Listed here are 7 films that contain indium together with their band gap and mean nearest-neighbour distance, each calculated with PBEsol in the unnamed code.

| crystal | crystal structure | film | band gap (eV) | mean nearest-neighbour distance (Å) |
|---|---|---|---|---|
| ScAl2InO6(010) | P2_1/c | 7.7 Å | 2.376 | 1.8052 |
| In2O3(0001) | R-3c | 9.7 Å | 1.448 | 2.0798 |
| ScInCu2O4(11-20) | P-3m1 | 6.5 Å | 0.632 | 1.8680 |
| Al2GaInP4(11-20) | R3m | 5.9 Å | 0.506 | 2.3628 |
| AlIn2BN4(100) | I-4 | 6.8 Å | 0.000 | 1.6748 |
| GaInSb2(010) | Cm | 8.5 Å | 0.000 | 2.8573 |
| VInO3(001) | Pnma | 7.8 Å | 0.000 | 1.9516 |

The band gap and the mean nearest-neighbour distance do not appear to be related in any clear way here. Of the crystals in the table, GaInSb2(010) has the largest mean nearest-neighbour distance (2.8573 Å) and AlIn2BN4(100) the smallest (1.6748 Å).